# Table of Young's modulus, formation energy and elastic constant C12 for crystals that contain indium

The values below are calculated, not measured. They give the Young's modulus, formation energy and elastic constant C12 of 10 crystals that contain indium, from PBE runs in the unnamed plane-wave code.

<table>
<tr><th>crystal</th><th>Young's modulus (GPa)</th><th>formation energy (eV/atom)</th><th>C12 (GPa)</th></tr>
<tr><td>InPS4 (I-4)</td><td>27</td><td>−0.38</td><td>2.2</td></tr>
<tr><td>Ga2In3P5 (I-4m2)</td><td>94</td><td>−0.29</td><td>24.8</td></tr>
<tr><td>In4Cu (I4/mmm)</td><td>9</td><td>0.06</td><td>29.8</td></tr>
<tr><td>GaInSbP (R3m)</td><td>75</td><td>−0.21</td><td>31.7</td></tr>
<tr><td>Y2InPb5 (I4/mmm)</td><td>39</td><td>−0.32</td><td>32.4</td></tr>
<tr><td>Y2Ga5In (I4/mmm)</td><td>82</td><td>−0.49</td><td>41.6</td></tr>
<tr><td>AlGaIn2S6 (R3)</td><td>79</td><td>−0.64</td><td>67.8</td></tr>
<tr><td>ScAl2In3N6 (P31m)</td><td>168</td><td>−0.60</td><td>110.3</td></tr>
<tr><td>AlInO3 (R3m)</td><td>222</td><td>−2.22</td><td>141.4</td></tr>
<tr><td>InMo7 (Im-3m)</td><td>232</td><td>0.24</td><td>191.5</td></tr>
</table>

Crystals with a higher Young's modulus mostly have a higher elastic constant C12 as well. There are exceptions. Among the departures from this tendency is Ga2In3P5. Its Young's modulus of 94 GPa exceeds the 39 GPa of Y2InPb5, whereas its elastic constant C12 (24.8 GPa) is lower than the 32.4 GPa found for Y2InPb5. The elastic constant C12 is highest for InMo7 (191.5 GPa) and lowest for InPS4 (2.2 GPa).